We calculated the density, formation energy and band gap of 9 crystals that contain gallium. The method was PBEsol+D3(BJ), and the program was VASP 6.6.1.

```
crystal,structure,density (g/cm³),formation energy (eV/atom),band gap (eV)
GaInSbN,Pmm2,6.6,0.05,0.000
Ga2In2SbAs3,Pm,5.7,-0.12,0.000
GaInSbP,Pmm2,5.4,-0.07,0.000
AlGa2N3,P6_3mc,5.3,-0.99,2.600
GaAlSb2,Pmn2_1,5.0,-0.03,0.468
AlGa2As3,P6_3mc,4.9,-0.29,0.882
GaAlN2,Pmn2_1,4.8,-1.13,3.018
GaBP2,P-4m2,3.9,-0.20,0.157
AlGa2P3,P6_3mc,3.6,-0.41,1.304
```

In this table, the formation energy mostly falls as the band gap rises. A few crystals may depart from this. GaAlSb2 and Ga2In2SbAs3 run against this trend. GaAlSb2 has the larger band gap (0.468 eV against 0.000 eV). Yet its formation energy is higher, at -0.03 eV/atom against -0.12 eV/atom. For AlGa2N3 2.600 eV, AlGa2P3 1.304 eV, AlGa2As3 0.882 eV, the band gap decreases monotonically. The only change along the series is one element descending its group. Of the crystals listed, 5 contain aluminium. These have a mean band gap of 1.654 eV, compared with 0.039 eV for the remainder.